Below are Debye temperature, Young's modulus and static permittivity for 11 crystals that contain oxygen. Every value comes from PBEsol calculations done in VASP.

```
crystal	structure	elastic Debye temperature (K)	Young's modulus (GPa)	static relative permittivity
NaPTeH2O3	Cm	259.54	30	8
K2PdO2	Immm	242.40	40	8
Mg2TiSiO6	Cm	642.45	159	9
SrO	P6_3/mmc	302.41	70	10
CaSnO3	R-3	470.04	151	11
SiGe2SnO8	P-1	725.72	331	14
GaInO3	R-3	490.22	198	14
MgCdGeSnO6	R3	550.97	225	14
NbAsO5	P4/nmm	485.34	137	15
BaSr2O3	Cmcm	341.51	105	18
HfSiSn2O8	Immm	542.58	246	25
```

Range of Debye temperature: from 242.40 K for K2PdO2 up to 725.72 K for SiGe2SnO8. On the whole, Debye temperature and Young's modulus rise together. Where the Debye temperature is higher, the Young's modulus is mostly higher too. Compared with HfSiSn2O8, Mg2TiSiO6 has a higher Debye temperature, 642.45 K against 542.58 K, and nevertheless a lower Young's modulus, 159 GPa against 246 GPa. The 3 crystals that contain silicon have a mean Debye temperature of 636.92 K, against 392.80 K for the rest.